Calculated density and volume per atom of crystals of space group F-43m

Calculations with PBE, carried out in VASP, give the density and volume per atom of the 12 crystals of space group F-43m listed below. No calculation is needed for the mean atomic mass, which is given by the formula.

```
crystal,density (g/cm³),volume per atom (Å³),mean atomic mass (u)
Mg4TiN,1.65,26.71,27
SiB5C,2.52,8.88,13
ScAl4N,2.72,16.99,28
GeCl5,3.12,22.18,42
AlSbSe4,5.58,23.05,77
La5O,5.89,33.40,118
DyGaH4,6.90,9.48,39
RbHfC4,6.93,12.45,52
FeBiO4,7.72,11.78,55
Cu2Mo,8.28,14.91,74
CsBaPd4,8.49,22.68,116
ZrRu4Si,9.23,15.70,87
```

Where the mean atomic mass is higher, the density is mostly higher too. Against this trend, La5O has a higher mean atomic mass than Cu2Mo (118 u and 74 u), but a density that is lower, 5.89 g/cm³ as opposed to 8.28 g/cm³.

Although its atoms are heavier, La5O is the less dense of the two. The reason is that they take up more room, with a volume per atom of 33.40 Å³ against 14.91 Å³ for Cu2Mo, and density is mean atomic mass divided by volume per atom. The density spans from 1.65 g/cm³ for Mg4TiN up to 9.23 g/cm³ for ZrRu4Si. Volumes from PBE tend to be slightly larger than measured ones, which makes the densities slightly too low.